**Calculated lattice parameter c and formation energy for crystals of space group I4mm that contain chlorine**

The lattice parameter c and formation energy given here for 6 crystals of space group I4mm that contain chlorine were obtained by calculation, using SevenNet-l3i5 as implemented in SevenNet 0.13.0. The mean atomic mass needs no calculation. It is given by the formula of each crystal.

\begin{tabular}{lrrr}
\hline
crystal & c (Å) & mean atomic mass (u) & formation energy (eV/atom) \\
\hline
K2WBr5Cl & 10.41 & 77 & -1.19 \\
Cs2CdCl3F & 15.88 & 72 & -1.86 \\
La3LuCl4O4 & 13.92 & 66 & -3.15 \\
Ba3SrCl4F4 & 14.58 & 60 & -3.30 \\
K2OsBrCl5 & 10.12 & 58 & -1.17 \\
BaSr3Cl4F4 & 14.28 & 51 & -3.29 \\
\hline
\end{tabular}

Crystals with a higher formation energy mostly have a smaller lattice parameter c, though not in every case. Compare Cs2CdCl3F with BaSr3Cl4F4. Although Cs2CdCl3F has the higher formation energy (−1.86 eV/atom, against −3.29 eV/atom for BaSr3Cl4F4), its lattice parameter c of 15.88 Å is larger than the 14.28 Å of BaSr3Cl4F4. For the 3 crystals in the table that contain fluorine, the lattice parameter c averages 14.91 Å, while the remaining crystals average 11.48 Å.